### Computed values of mean nearest-neighbour distance, elastic constant C11 and Debye temperature for crystals of space group I-4

This table holds calculated mean nearest-neighbour distance, elastic constant C11 and Debye temperature for 8 crystals of space group I-4. I ran the calculations in UPET at the PET-OMat-S+D3(BJ) level.

| crystal | mean nearest-neighbour distance (Å) | C11 (GPa) | elastic Debye temperature (K) |
|---|---|---|---|
| AlGa4As5 | 2.457 | 112.7 | 330 |
| MgCdSn2As4 | 2.614 | 67.5 | 223 |
| InPS4 | 2.127 | 36.3 | 223 |
| Al5AsP4 | 2.369 | 135.8 | 497 |
| ZnAlInSe4 | 2.450 | 58.7 | 239 |
| AlGaCu2Te4 | 2.574 | 75.4 | 226 |
| Ga4SeC2S | 2.104 | 164.0 | 455 |
| YGa2InN4 | 2.032 | 197.4 | 405 |

As a rule, the elastic constant C11 and the Debye temperature rise together in this table, though not in every case. The tendency does not hold for YGa2InN4 and Al5AsP4. The elastic constant C11 of YGa2InN4 is higher (197.4 GPa against 135.8 GPa), but its Debye temperature (405 K) is lower than that of Al5AsP4 (497 K). The elastic constant C11 of YGa2InN4, 197.4 GPa, is the highest in the table, and that of InPS4, 36.3 GPa, is the lowest. I split the table into the 4 crystals that contain gallium and the others. The mean elastic constant C11 is 137.4 GPa for the first group and 74.6 GPa for the second.